Crystals that contain arsenic: band gap and effective electron mass

For 9 crystals that contain arsenic I computed the band gap and effective electron mass with LDA in SIESTA, and the results are collected in the table below. Before these calculations, all structures had been relaxed with PBEsol.

| crystal | band gap (eV) | electron mass (mₑ) |
|---|---|---|
| Al2SbAs (Ima2) | 0.5 | 0.12 |
| Al2InSbAs2 (I-4m2) | 0.6 | 0.07 |
| Al2GaIn2As5 (Cm) | 0.5 | 0.04 |
| Al2AsP (R3m) | 1.3 | 0.31 |
| Al2GaBAs4 (Cm) | 0.3 | 0.23 |
| Al3Ga2As4N (I-4m2) | 0.4 | 0.05 |
| Na6AsPO8 (P23) | 3.2 | 0.46 |
| Al2GaBAs4 (P-42m) | 0.7 | 0.23 |
| Na3AsSe3 (P2_13) | 2.0 | 1.74 |

Of all the entries, Na3AsSe3 shows the largest effective electron mass (1.74 mₑ) and Al2GaIn2As5 the smallest (0.04 mₑ). As a rough rule in this table, the effective electron mass is larger for crystals whose band gap is larger, although not every pair follows it. The trend breaks for Al2InSbAs2 relative to Al2GaBAs4 (Cm), where a larger band gap (0.6 eV rather than 0.3 eV) comes with an effective electron mass that is smaller, namely 0.07 mₑ rather than 0.23 mₑ.